We used the unnamed code with r2SCAN to calculate the shear modulus, maximum zone-centre phonon frequency without LO shift, elastic constant C13 and elastic constant C12 of 7 crystals of four elements, and the table summarizes what came out.

| crystal | shear modulus (GPa) | max. phonon at Γ, no LO shift (cm⁻¹) | C13 (GPa) | C12 (GPa) |
|---|---|---|---|---|
| Li2TaNbO6 (R3) | 79.4 | 902.5 | 76.4 | 59 |
| KNaTa2O6 (P4/mmm) | 125.2 | 884.8 | 79.7 | 83 |
| SrMnTeO6 (P312) | 53.7 | 699.6 | 59.2 | 106 |
| CaCoNiGe2 (I-4m2) | 57.0 | 271.5 | 67.8 | 35 |
| LiIn2TlC2 (P-6m2) | 14.1 | 1409.8 | 20.3 | 35 |
| TaNbV2C4 (P4/mmm) | 216.8 | 750.1 | 138.0 | 202 |
| LuSc2AlO6 (R3) | 90.0 | 661.8 | 121.1 | 162 |

The highest shear modulus in the table belongs to TaNbV2C4, at 216.8 GPa, while LiIn2TlC2 has the lowest, at 14.1 GPa. On the whole, crystals with a higher elastic constant C13 also tend to have a higher shear modulus, although the trend is not without exceptions. A counterexample is LuSc2AlO6, whose elastic constant C13 (121.1 GPa) is higher than that of KNaTa2O6 (79.7 GPa) but whose shear modulus (90.0 GPa) is lower than the value for KNaTa2O6 (125.2 GPa).